**Calculated densities of states near the Fermi level of crystals that contain tungsten**

With PBEsol in Elk, the densities of states near the Fermi level were calculated for 9 crystals that contain tungsten. The table collects the results. These calculations start from structures that had already been relaxed with PBE. Unlike the other columns, the mean atomic mass was not calculated but taken from the formula.

| crystal | structure | mean atomic mass (u) | DOS within 0.2 eV of the Fermi level (states/eV per atom) |
|---|---|---|---|
| TiW3 | P2/m | 150 | 0.917 |
| TaW3 | P2/m | 183 | 0.350 |
| NbW | CsCl type | 138 | 0.622 |
| WSiC2 | P6_3mc | 59 | 0.361 |
| TiWO4 | Cmmm | 49 | 0.615 |
| WMo | R-3m | 140 | 0.775 |
| Nb2WMo2 | I4/mmm | 112 | 0.540 |
| TaW5 | Cmmm | 183 | 0.415 |
| AgW4 | I4/mmm | 169 | 0.920 |

Of all entries, AgW4 has the highest density of states near the Fermi level (0.920 states/eV per atom) and TaW3 the lowest (0.350 states/eV per atom). No clear connection between mean atomic mass and density of states near the Fermi level can be seen in these data.